# Results for crystals of space group P3m1: band gaps

This table holds the calculated band gaps of 15 crystals of space group P3m1. The calculations were done in VASP 6.6.1 at the mBJ level. Before these calculations, all structures were relaxed with r2SCAN. The mean atomic mass is taken from the formula of each crystal rather than from the calculations.

```
crystal      band gap (eV)  mean atomic mass (u)
SiC                   2.92                 20.05
MgZn2O3               3.06                 33.84
YScGaN3               1.72                 40.93
ZnS                   3.76                 48.72
MgZn2CdS4             3.19                 49.46
MgCd2O3               1.88                 49.52
GaInP2                1.60                 61.62
LaLuO3                4.85                 72.38
MgZn8CdSe10           2.40                 72.47
MgPbS2                2.03                 73.91
Zn4Te2SeS             1.77                 78.47
MgHg2O3               0.15                 78.91
InCuSe2               0.00                 84.08
In2SbP                0.00                 95.59
Cd4TeSe3              1.33                101.77
```

The series MgZn2O3 3.06 eV, MgCd2O3 1.88 eV, MgHg2O3 0.15 eV shows a steady drop in the band gap as the element moves down the group. On the whole, a higher mean atomic mass tends to come with a smaller band gap. LaLuO3 and YScGaN3 go against this tendency. With a mean atomic mass of 72.38 u, LaLuO3 is above YScGaN3 (40.93 u), while the band gap of LaLuO3, 4.85 eV, is larger than that of YScGaN3, 1.72 eV.